Crystals that contain copper and their calculated maximum atomic spin moments

For 13 crystals that contain copper, the table reports maximum atomic spin moments as obtained from calculations with PBEsol. These calculations were carried out in the unnamed code. The column of mean atomic masses is derived from the formulas, not from the calculations.

| crystal | structure | max. spin moment of an atom (μB) | mean atomic mass (u) |
|---|---|---|---|
| Mg14MnCuO16 | P4/mmm | 3.70 | 22.34 |
| TiCuF6 | P-1 | 0.74 | 28.18 |
| MgCoCu2O4 | Cm | 2.19 | 34.29 |
| Cu2As2O7 | C2/m | 0.56 | 35.36 |
| Cu6SiO8 | F-43m | 0.46 | 35.82 |
| CuSnF6 | P-1 | 0.74 | 37.03 |
| Cu5SbAsO10 | P1 | 0.53 | 39.67 |
| Zn3CuO4 | Cm | 0.53 | 40.46 |
| KMnCuCl6 | P312 | 3.12 | 41.14 |
| SrCu3O4 | Cmmm | 0.18 | 42.78 |
| Li4In2CoCu | R3m | 0.30 | 47.48 |
| CeCu2SiGe | I4mm | 0.22 | 73.59 |
| Nb2Co2CuAg | Pmna | 0.53 | 79.18 |

In most cases, a larger maximum atomic spin moment goes with a lower mean atomic mass. KMnCuCl6 runs against this tendency when compared with Cu2As2O7. Its maximum atomic spin moment is larger, with 3.12 μB as opposed to 0.56 μB. Its mean atomic mass, however, is higher, with 41.14 u as opposed to 35.36 u. Mg14MnCuO16 shows the largest maximum atomic spin moment in the table, with 3.70 μB. SrCu3O4 lies at the other end, with 0.18 μB.